# Crystals that contain carbon: calculated minimum direct gaps

Below we give the minimum direct gaps for 6 crystals that contain carbon, as calculated with PBE in CP2K 2026.2. The geometries stem from an earlier relaxation at the PBEsol level. The mean atomic mass does not come from the calculations but follows directly from the formula.

```
crystal          mean atomic mass (u)  minimum direct gap (eV)
SiC7 (P3m1)                        14                     3.23
TiSi2C3 (P3m1)                     23                     1.27
Al4C3 (R-3m)                       21                     2.19
GeB12C2 (Cm)                       15                     2.34
Ga5C3N (P6_3mc)                    44                     0.35
CaC2 (C2/c)                        21                     2.57
```

SiC7 has the largest minimum direct gap in the table (3.23 eV), and Ga5C3N has the smallest minimum direct gap (0.35 eV). The mean atomic mass and the minimum direct gap run in opposite directions: where the mean atomic mass is higher, the minimum direct gap is usually smaller. CaC2 and GeB12C2 illustrate a departure: the mean atomic mass is 21 u for CaC2 and 15 u for GeB12C2, but the minimum direct gap of CaC2 (2.57 eV) is larger than that of GeB12C2 (2.34 eV).